A table of films that contain ruthenium with surface energy and mean nearest-neighbour distance

The table below has 16 films that contain ruthenium in it. The columns are surface energy and mean nearest-neighbour distance. None of it is measured. It all comes from PET-MAD-S 1.6 runs in UPET 0.3.1.

| crystal | crystal structure | film | surface energy (J/m²) | mean nearest-neighbour distance (Å) |
|---|---|---|---|---|
| RuC2(100) | Pmmn | 3.8 Å | 3.237 | 1.5890 |
| Ru2N(11-20) | R-3m | 4.1 Å | 1.872 | 1.8426 |
| RuWO4(100) | Cmmm | 6.8 Å | 1.369 | 1.8769 |
| Ru2AsP(100) | Pmn2_1 | 9.6 Å | 1.527 | 2.3385 |
| CoNiRuGe6(11-20) | P3m1 | 4.1 Å | 1.056 | 2.3707 |
| RuSi(001) | P2_13 | 9.5 Å | 2.327 | 2.4025 |
| Al6Cu2Ru(10-10) | P-3m1 | 7.1 Å | 1.633 | 2.4292 |
| Al5Cu3Ru2(100) | C2/m | 12.1 Å | 2.298 | 2.4771 |
| RhRu(001) | C2/m | 4.6 Å | 2.697 | 2.4799 |
| TiNbAl2Ru4(10-10) | R-3m | 5.0 Å | 3.060 | 2.4902 |
| Al3Ru2(101) | I4/mmm | 12.0 Å | 2.723 | 2.5056 |
| Cu2Ru(001) | I4/mmm | 11.6 Å | 1.859 | 2.5658 |
| TiRuGe(001) | P4/nmm | 12.1 Å | 0.946 | 2.5720 |
| TiAl5Ru6(010) | Cmmm | 19.0 Å | 2.363 | 2.5748 |
| RuMo(11-20) | WC type | 9.7 Å | 2.826 | 2.6173 |
| TaNbRu2(110) | P4/mmm | 10.7 Å | 2.604 | 2.6488 |

The mean nearest-neighbour distance doesn't tell you much about the surface energy here. They aren't related in any clear way. The mean nearest-neighbour distance of TiRuGe(001) is 2.5720 Å. For TiAl5Ru6(010) it's 2.5748 Å. Almost the same. But the surface energy is 0.946 J/m² for one and 2.363 J/m² for the other. For the mean nearest-neighbour distance, the two ends are TaNbRu2(110) at 2.6488 Å and RuC2(100) at 1.5890 Å.